# Lattice parameter b, lattice parameter a and longitudinal speed of sound for a set of crystals of space group Imma

The following 12 crystals of space group Imma were calculated with PBE, using the unnamed code. For each crystal the table shows the lattice parameter b, lattice parameter a and longitudinal speed of sound.

| crystal | b (Å) | a (Å) | longitudinal speed of sound (km/s) |
|---|---|---|---|
| Cd2AgCCl | 9.08 | 6.488 | 3.9 |
| YAlO3 | 7.50 | 5.250 | 7.8 |
| MgGa2O4 | 5.98 | 5.894 | 7.5 |
| ZnCdSiS4 | 7.29 | 7.236 | 5.2 |
| CrAlCdS4 | 7.33 | 7.278 | 5.7 |
| Mg2SnO4 | 6.29 | 6.119 | 6.9 |
| In2SiGeO7 | 6.97 | 6.750 | 7.0 |
| ScZnGaO4 | 6.18 | 6.043 | 7.0 |
| ScInN2 | 9.20 | 6.557 | 7.1 |
| La2ZrHfO7 | 7.67 | 7.666 | 6.3 |
| MgZnSnO4 | 6.18 | 6.149 | 6.3 |
| SnSeS | 7.79 | 7.539 | 3.6 |

The longitudinal speed of sound ranges from 3.6 km/s for SnSeS to 7.8 km/s for YAlO3. Crystals with a larger lattice parameter a mostly have a lower longitudinal speed of sound, though this is a tendency and not a strict rule. Compare La2ZrHfO7 with Cd2AgCCl. Although La2ZrHfO7 has the larger lattice parameter a (7.666 Å versus 6.488 Å), its longitudinal speed of sound of 6.3 km/s is higher than the 3.9 km/s of Cd2AgCCl.

Calculations of this kind do not tell us whether all of these crystals can actually be made, and some of them exist only on paper.